### Calculated ionisation energy, band gap and electron affinity of sheets that contain hafnium

The following table holds the ionisation energy, band gap and electron affinity of 16 sheets that contain hafnium. The values come from calculations in GPAW with HSE06@PBE. The structures used here come from a prior relaxation with r2SCAN+D3(BJ).

```
crystal             form  ionisation energy (eV)  band gap (eV)  electron affinity (eV)
ZrHfSn2S8   single layer                   7.175          2.252                   4.923
HfS2            3 layers                   6.910          2.128                   4.782
Hf3SeS5         3 layers                   6.702          1.950                   4.752
HfSn3S8     single layer                   7.391          1.854                   5.536
ZrHf2Se2S4      2 layers                   6.456          1.723                   4.733
Hf4Se3S5        2 layers                   6.409          1.692                   4.718
HfPtS4          2 layers                   6.657          1.633                   5.024
ZrHfSe2S2   single layer                   6.307          1.599                   4.708
ZrHf3Se3S5      2 layers                   6.375          1.536                   4.839
Hf3Se5S         2 layers                   6.095          1.451                   4.644
HfSe2       single layer                   6.002          1.437                   4.566
ZrHf2Se6    single layer                   6.008          1.401                   4.607
Zr2HfSe6        2 layers                   6.021          1.319                   4.702
ZrHfSe3S        3 layers                   6.129          1.311                   4.818
ZrHf3Se8        2 layers                   5.981          1.296                   4.685
ZrHf2Te2S4      2 layers                   5.900          1.253                   4.646
```

In the table, the band gap of ZrHfSn2S8 (2.252 eV) is the largest, and that of ZrHf2Te2S4 (1.253 eV) the smallest. As a tendency, the crystals with the higher ionisation energies also have the larger band gaps. Compared with HfSe2, ZrHfSe3S has a higher ionisation energy (6.129 eV against 6.002 eV) but a band gap that is smaller (1.311 eV against 1.437 eV). This pair runs against the tendency. A mean band gap of 1.698 eV is found for the 12 crystals that contain sulfur, compared with 1.363 eV for the rest.